A look at elastic constant C33 and lattice parameter c in crystals of the WC type

Each of the 9 crystals of the WC type in this table comes with its elastic constant C33 and lattice parameter c, as calculated with PBEsol in GPAW 26.7.0.

| crystal | C33 (GPa) | c (Å) |
|---|---|---|
| MoN | 786.4 | 2.82 |
| WC | 990.3 | 2.83 |
| TaN | 859.6 | 2.87 |
| MoP | 511.4 | 3.17 |
| NbP | 414.4 | 3.32 |
| TaP | 449.8 | 3.32 |
| TaAs | 377.8 | 3.46 |
| WGe | 365.5 | 3.59 |
| FeCo | 602.0 | 3.89 |

Of all the crystals here, WC has the highest elastic constant C33 (990.3 GPa) and WGe the lowest (365.5 GPa). Look down the table and a trend appears: crystals whose elastic constant C33 is higher usually have a lattice parameter c that is smaller.

Not every crystal fits. FeCo has an elastic constant C33 of 602.0 GPa and NbP one of 414.4 GPa, so the elastic constant C33 of FeCo is higher. Yet the lattice parameter c of FeCo is larger: 3.89 Å against 3.32 Å. In TaN 859.6 GPa, TaP 449.8 GPa, TaAs 377.8 GPa, one element moves down its group while the rest stay the same, and each step lowers the elastic constant C33.